### Calculated transverse speed of sound, volume per atom and longitudinal speed of sound for crystals of two elements

This page collects calculated transverse speed of sound, volume per atom and longitudinal speed of sound for 19 crystals of two elements. The calculations used CHGNet 0.3.0 in the chgnet package. Note on the mass column: these values come from the formulas, not from the calculations.

```
crystal,transverse speed of sound (km/s),mean atomic mass (u),volume per atom (Å³),longitudinal speed of sound (km/s)
Al2O3 (R3m),5.0,20.4,9.3,9.50
MoSi2 (I4/mmm),2.6,50.7,13.6,6.62
AlP (wurtzite),1.9,29.0,20.9,6.35
Be5Pd (F-43m),3.2,25.2,9.0,6.20
CrN (rock salt),2.7,33.0,9.0,6.04
HfO2 (P4_2/mnm),3.0,70.2,12.7,5.99
CrN (I4/mmm),2.6,33.0,9.0,5.90
AlNi (CsCl type),2.0,42.8,12.0,5.66
ZrV (CsCl type),2.0,71.1,18.4,5.21
Na3P (P6_3/mmc),2.2,25.0,23.6,4.79
TaSi2 (P6_222),2.0,79.0,14.7,4.60
ZnS (zinc blende),2.0,48.7,20.2,4.39
HfRu (CsCl type),1.2,139.8,17.1,4.15
HfCo (CsCl type),1.2,118.7,15.8,3.61
AuPd3 (Cmmm),1.2,129.1,16.0,3.60
HfZn2 (cubic Laves),1.4,103.1,16.6,3.27
Rb2Se (antifluorite),1.5,83.3,44.4,2.99
YHg (CsCl type),1.0,144.7,26.0,2.77
LaPb3 (Cu3Au type),1.0,190.1,30.9,2.41
```

A higher transverse speed of sound mostly goes with a higher longitudinal speed of sound here. The tendency does not hold for Na3P compared with AlP. Na3P has the higher transverse speed of sound, 2.2 km/s against 1.9 km/s. Its longitudinal speed of sound of 4.79 km/s is still lower than the 6.35 km/s of AlP.

Likewise, Rb2Se and HfRu do not follow the tendency. The transverse speed of sound is higher for Rb2Se (1.5 km/s) than for HfRu (1.2 km/s). The longitudinal speed of sound of Rb2Se is nonetheless lower (2.99 km/s vs. 4.15 km/s). 3 crystals in the table contain aluminium. Their mean transverse speed of sound is 3.0 km/s, compared with 1.9 km/s for the remaining ones.